# Calculated density, volume per atom and density of states near the Fermi level for crystals of three elements

For 18 crystals of three elements, the density, volume per atom and density of states near the Fermi level were calculated with PBE using VASP. The values are given below.

| crystal | structure | density (g/cm³) | volume per atom (Å³) | DOS within 0.2 eV of the Fermi level (states/eV per atom) |
|---|---|---|---|---|
| FeMoB8 | C2/m | 4.97 | 8.0 | 0.1 |
| TiNbN2 | R-3m | 6.87 | 10.2 | 0.4 |
| Mo2SiC | P-6m2 | 7.66 | 12.6 | 0.4 |
| Nb3Ru2N5 | R-3m | 8.77 | 10.4 | 0.3 |
| GaInS2 | P4/mmm | 4.94 | 20.9 | 0.4 |
| CuAg2Sn | Pmm2 | 9.22 | 17.9 | 0.3 |
| HfTaO4 | R-3m | 10.97 | 10.7 | 0.9 |
| CuAuSn2 | Pmma | 9.53 | 21.7 | 0.4 |
| In2NiSn | P4/mmm | 7.90 | 21.4 | 0.5 |
| AlCoMo | P31m | 7.35 | 13.7 | 0.9 |
| NiAgSn2 | P-3m1 | 8.20 | 20.5 | 0.4 |
| AlCuPt | Imm2 | 11.40 | 13.9 | 0.3 |
| BaMoO3 | cubic perovskite | 6.92 | 13.5 | 0.4 |
| CoPdO2 | R-3m | 7.77 | 10.5 | 0.2 |
| TiNiGe2 | Pmn2_1 | 6.93 | 15.1 | 0.5 |
| NiPdBi2 | P-3m1 | 11.21 | 21.6 | 0.6 |
| Hf2Ta3C5 | R-3m | 13.61 | 11.7 | 0.3 |
| AlCo2W | Heusler | 10.78 | 12.7 | 1.0 |

In terms of density, Hf2Ta3C5 comes out on top with 13.61 g/cm³, and GaInS2 at the bottom with 4.94 g/cm³. When volume per atom is compared with density, no clear pattern is found for these crystals. Dividing the mean atomic mass in u by the volume per atom in Å³ and multiplying by 1.6605 gives the density in g/cm³. A mean density of 6.72 g/cm³ is obtained for the 4 crystals that contain molybdenum, compared with 9.15 g/cm³ for the others. A pair with nearly identical volume per atom is AlCoMo and AlCuPt, at 13.7 Å³ and 13.9 Å³. Their values of density, 7.35 g/cm³ and 11.40 g/cm³, are quite different.